**Crystals that contain iodine: volume per atom and Poisson's ratio**

The table lists the volume per atom and Poisson's ratio of 10 crystals that contain iodine, as calculated with PBEsol in Quantum ESPRESSO 7.5. The mean atomic mass column is obtained from the formula alone, not from the calculations.

| crystal | mean atomic mass (u) | volume per atom (Å³) | Poisson's ratio |
|---|---|---|---|
| Li4H3I (Pm-3m) | 20 | 15.537 | 0.203 |
| Na4ICl3 (Pm-3m) | 41 | 25.311 | 0.262 |
| K5ICl4 (R-3m) | 46 | 32.342 | 0.274 |
| Rb2IF (P4/mmm) | 79 | 39.460 | 0.277 |
| Rb4I3F (Pm-3m) | 93 | 44.540 | 0.285 |
| K3LiI4 (Pm-3m) | 79 | 39.293 | 0.287 |
| Cs2IBr (Heusler) | 118 | 42.172 | 0.287 |
| InTlAg2I4 (I422) | 130 | 31.489 | 0.326 |
| Cu3AgI4 (P-43m) | 101 | 27.843 | 0.371 |
| LaSc2S4I (P4/mmm) | 60 | 29.724 | 0.377 |

Of all crystals in the table, Li4H3I has the lowest Poisson's ratio (0.203) and LaSc2S4I the highest (0.377). When the crystals are compared by mean atomic mass, those with the higher values are mostly found to have a higher Poisson's ratio too. This does not hold for every pair. Cs2IBr has a higher mean atomic mass than LaSc2S4I (118 u against 60 u), but a lower Poisson's ratio (0.287 against 0.377).